Table of shear modulus, longitudinal speed of sound and Poisson's ratio for crystals of space group Immm that contain oxygen

Calculations with PET-OMAD-S in UPET 0.3.1 supplied the shear modulus, longitudinal speed of sound and Poisson's ratio of the 15 crystals of space group Immm that contain oxygen shown in the table.

| crystal | shear modulus (GPa) | longitudinal speed of sound (km/s) | Poisson's ratio |
|---|---|---|---|
| WGe3O8 | 118 | 7.0 | 0.252 |
| SiGe3O8 | 140 | 8.6 | 0.252 |
| Si3SnO8 | 149 | 9.4 | 0.254 |
| WSi3O8 | 161 | 8.9 | 0.256 |
| La3Si2N3O4 | 97 | 6.7 | 0.261 |
| Ca2CuO3 | 67 | 6.9 | 0.263 |
| La3Ge2N3O4 | 111 | 7.0 | 0.277 |
| Hf3SiO8 | 105 | 6.5 | 0.295 |
| SiSn3O8 | 92 | 7.1 | 0.301 |
| Ge3PbO8 | 77 | 6.4 | 0.322 |
| HfSn3O8 | 68 | 6.1 | 0.340 |
| W3GeO8 | 78 | 5.9 | 0.354 |
| La3Mo2N3O4 | 56 | 5.8 | 0.355 |
| W3SiO8 | 87 | 6.5 | 0.363 |
| RbO | 8 | 3.1 | 0.369 |

The longitudinal speed of sound ranges from 3.1 km/s for RbO to 9.4 km/s for Si3SnO8. Crystals with a higher longitudinal speed of sound generally have a higher shear modulus as well. One departure from the trend concerns Ca2CuO3 and W3GeO8. The longitudinal speed of sound is 6.9 km/s for Ca2CuO3 and 5.9 km/s for W3GeO8, while the shear modulus is 67 GPa and 78 GPa respectively, so the shear modulus of Ca2CuO3 is lower.